### Calculated maximum zone-centre phonon frequency without LO shift and density for crystals that contain sodium

For 13 crystals that contain sodium, the table gives the maximum zone-centre phonon frequency without LO shift and density calculated with SevenNet-l3i5 in SevenNet.

\begin{tabular}{lrrr}
\hline
crystal & structure & max. phonon at Γ, no LO shift (cm⁻¹) & density (g/cm³) \\
\hline
NaAu2 & cubic Laves & 185.53 & 11.0 \\
Na3AsSe3 & R3c & 228.46 & 3.4 \\
Na4SrCS & P-6m2 & 274.79 & 2.3 \\
Na2Mg2SiSe & Pmm2 & 388.99 & 2.1 \\
NaYPb2O6 & P4/mmm & 598.15 & 6.9 \\
BaNaLaTeO6 & F-43m & 730.24 & 6.1 \\
Na2LiNbO4 & P-6m2 & 763.23 & 3.3 \\
NaScTi2O6 & I-42m & 804.71 & 4.0 \\
Na2TaNbO6 & P4/mmm & 847.94 & 5.4 \\
KNaNb2O6 & R3 & 882.96 & 4.3 \\
Na6TaNbO16 & C2 & 935.37 & 3.4 \\
NaSb3H2O9 & P-1 & 3077.17 & 4.3 \\
Na2HIO & Pnma & 3688.54 & 2.5 \\
\hline
\end{tabular}

The highest density in the table belongs to NaAu2 (11.0 g/cm³), the lowest to Na2Mg2SiSe (2.1 g/cm³). There is no clear link between maximum zone-centre phonon frequency without LO shift and density among these crystals.